For 9 point defects in crystals that contain lithium we tabulate the maximum gap near the Fermi level, maximum atomic spin moment and substitution energy. These are computed results, obtained with PBEsol using Quantum ESPRESSO.

| crystal | crystal structure | defect | max. gap near the Fermi level (eV) | max. spin moment of an atom (μB) | substitution energy (eV) |
|---|---|---|---|---|---|
| Li2AlGaO4 | C2/m | Zn-doped, cell of 32 atoms | 4.39 | 0.145 | 2.98 |
| LiCl | rock salt | Pb-doped, cell of 32 atoms | 4.15 | 0.227 | 5.27 |
| LiTaO3 | Cmcm | F-doped, cell of 30 atoms | 3.25 | 0.127 | 1.15 |
| LiAlO2 | R-3m | Pb-doped, −0.75% biaxial strain in the (0001) plane, cell of 28 atoms | 3.07 | 0.153 | 10.07 |
| CsLi2Cl3 | Cmcm | Cd-doped, cell of 24 atoms | 2.93 | 0.215 | 3.62 |
| KLiNb2O6 | C2 | Zr-doped, cell of 30 atoms | 2.80 | 0.420 | 0.79 |
| LiZn3SbO6 | R-3c | Pt-doped, cell of 44 atoms | 1.04 | 0.642 | 6.35 |
| Li3BS3 | Pnma | Si-doped, cell of 28 atoms | 1.02 | 0.176 | 0.61 |
| Li3AlGa2O6 | C2/m | Ni-doped, cell of 48 atoms | 0.59 | 0.892 | 4.89 |

There is a tendency, rather than a strict rule, for a larger maximum atomic spin moment to accompany a smaller maximum gap near the Fermi level. Compare Pb-doped LiCl with Pb-doped LiAlO2. The maximum atomic spin moment is 0.227 μB for Pb-doped LiCl and 0.153 μB for Pb-doped LiAlO2, so Pb-doped LiCl has the larger maximum atomic spin moment, but its maximum gap near the Fermi level is larger: 4.15 eV against 3.07 eV. Of the crystals listed, Ni-doped Li3AlGa2O6 has the largest maximum atomic spin moment (0.892 μB) and F-doped LiTaO3 the smallest (0.127 μB).

The energies below are for neutral defects, where atoms are exchanged with the pure elements.